Crystals of space group P6_222 compared by volume per atom and lattice parameter c

This table covers 6 crystals of space group P6_222. The volume per atom and lattice parameter c shown for each were calculated with MS2, with VASP 6.6.1 as the code.

```
crystal  volume per atom (Å³)  c (Å)
WSi2                     13.3   6.60
SnO2                     22.7   6.59
CrSi2                    11.6   6.30
TiO2                     20.2   6.28
GeO2                     16.9   5.97
SiO2                     13.7   5.54
```

We see no clear link between the lattice parameter c and the volume per atom for these crystals. The series SiO2 13.7 Å³, GeO2 16.9 Å³, SnO2 22.7 Å³ differs in one element only, taken further down the same group each time. The volume per atom goes up at each step.

On average, the volume per atom is 12.9 Å³ for the 3 crystals that contain silicon and 19.9 Å³ for all others. A good pair to compare is CrSi2 and TiO2. Their lattice parameters c are close, at 6.30 Å and 6.28 Å, while their volumes per atom are well apart, at 11.6 Å³ and 20.2 Å³.